Calculated refractive indices at 589 nm with excitons for 7 crystals that contain selenium. Method HSE06+BSE, program VASP. Structures relaxed beforehand with r2SCAN. Note on mean atomic mass: derived from the formula only.

```
crystal           mean atomic mass (u)  refractive index at 589 nm, with excitons
ZnBe3Se4 (P-43m)                  51.0                                      2.644
Sr3SeS2 (P-3m1)                   67.7                                      2.434
Zn3BeSe4 (P-43m)                  65.1                                      2.779
Mg2TeSe (I-42d)                   63.8                                      2.571
Mg2SeS (R-3m)                     39.9                                      2.646
Ca3SeS2 (P-3m1)                   43.9                                      2.469
ZnBeSe2 (P-4m2)                   58.1                                      2.696
```

- Refractive index at 589 nm with excitons and mean atomic mass show no consistent trend here.
- Crystals that contain beryllium: 3, mean refractive index at 589 nm with excitons 2.706. All others: mean 2.530.
- Zn3BeSe4 has the highest refractive index at 589 nm with excitons in the table, 2.779. Sr3SeS2 has the lowest, 2.434.